### Density of states near the Fermi level and distance to the site's neighbours across bismuth-doped crystals

Below are density of states near the Fermi level and distance to the site's neighbours of 8 bismuth-doped crystals. The values come from r2SCAN+SOC calculations run in the unnamed plane-wave code.

| crystal | crystal structure | defect | DOS within 0.4 eV of the Fermi level (states/eV per atom) | mean distance to neighbours (Å) |
|---|---|---|---|---|
| Al | fcc | Bi-doped, cell of 36 atoms | 0.368 | 2.986 |
| Mo3Sn | Pm-3n | Bi-doped, cell of 32 atoms | 0.564 | 2.883 |
| W2B | I4/mcm | Bi-doped, cell of 24 atoms | 0.469 | 2.859 |
| NiSi | P2_13 | Bi-doped, cell of 32 atoms | 0.322 | 2.814 |
| AlRu | CsCl type | Bi-doped, cell of 32 atoms | 0.693 | 2.647 |
| CoSi2 | fluorite | Bi-doped, cell of 24 atoms | 0.301 | 2.451 |
| HfC | rock salt | Bi-doped, cell of 32 atoms | 0.195 | 2.426 |
| TaC | rock salt | Bi-doped, cell of 54 atoms | 0.259 | 2.332 |

Crystals with a larger distance to the site's neighbours mostly have a higher density of states near the Fermi level as well. An exception: Bi-doped Al has a larger distance to the site's neighbours than Bi-doped AlRu (2.986 Å, 2.647 Å), while its density of states near the Fermi level of 0.368 states/eV per atom is lower than the 0.693 states/eV per atom of Bi-doped AlRu. At the top of the density of states near the Fermi level range is Bi-doped AlRu with 0.693 states/eV per atom. At the bottom is Bi-doped HfC with 0.195 states/eV per atom.